### Calculated densities of states near the Fermi level of crystals that contain tin

For 8 crystals that contain tin, the densities of states near the Fermi level were calculated in CP2K at the PBE level and are listed below. Prior to the calculations, each structure was relaxed with rev-vdW-DF2. Mean atomic masses were derived from the formulas, not obtained from the calculations.

```
crystal    structure  mean atomic mass (u)  DOS within 0.2 eV of the Fermi level (states/eV per atom)
CuSn3O4       P4/mmm                 60.46                                                       0.22
SiSnC2          Pmm2                 42.70                                                       0.34
ZrVSnSe6        P3m1                 81.63                                                       0.37
HfVSnSe6        P3m1                 91.33                                                       0.34
TiSnTe4         P2/m                112.83                                                       0.52
Si2SnPbC2       P3m1                 67.68                                                       0.28
Zr2SnTe6       P-3m1                118.53                                                       0.35
SnGeSiC          R3m                 57.86                                                       0.20
```

Of all entries, TiSnTe4 has the highest density of states near the Fermi level at 0.52 states/eV per atom, while SnGeSiC has the lowest at 0.20 states/eV per atom. By and large, density of states near the Fermi level increases along with mean atomic mass across these crystals.

Against the tendency, CuSn3O4 shows a higher mean atomic mass than SiSnC2 (60.46 u vs. 42.70 u), while its density of states near the Fermi level is lower (0.22 states/eV per atom vs. 0.34 states/eV per atom). For the 3 entries that contain carbon, the mean density of states near the Fermi level comes to 0.27 states/eV per atom. For the rest it is 0.36 states/eV per atom.